Crystals that contain tin: formation energy and volume per atom

We calculated the formation energy and volume per atom of 13 crystals that contain tin with PET-MAD-S 1.6, using UPET. The results are given in the table. Whether every crystal here can be made is not shown by calculations of this kind. Some of them exist only on paper.

```
crystal,structure,formation energy (eV/atom),volume per atom (Å³)
Zn3Pt3Sn2,Pmm2,-0.297,17.1
Li2AgSn,F-43m,-0.380,17.5
Si5Ge4SnC2,Pm,0.297,18.2
Ru2Sn3,P-4c2,-0.151,19.1
AgSn,P4mm,0.132,21.8
Ge2Sn,C2/m,0.036,26.9
Sn3As4,Fd-3m,0.121,27.0
Ca2Sn5Pb,Pmmm,-0.360,27.2
SnPb2Se2S,P3m1,-0.594,28.0
GeSn,Pmna,0.067,28.9
K2GeSnCl6,Pm,-1.553,30.4
K2SnBr6,Fm-3m,-1.482,33.1
SnPbSb2,P-6m2,0.174,36.6
```

We find no clear link between the formation energy and the volume per atom here. The mean volume per atom is 30.6 Å³ over the 3 crystals that contain lead and 24.0 Å³ over the remaining ones. The largest volume per atom in the table is that of SnPbSb2, 36.6 Å³. The smallest is that of Zn3Pt3Sn2, 17.1 Å³.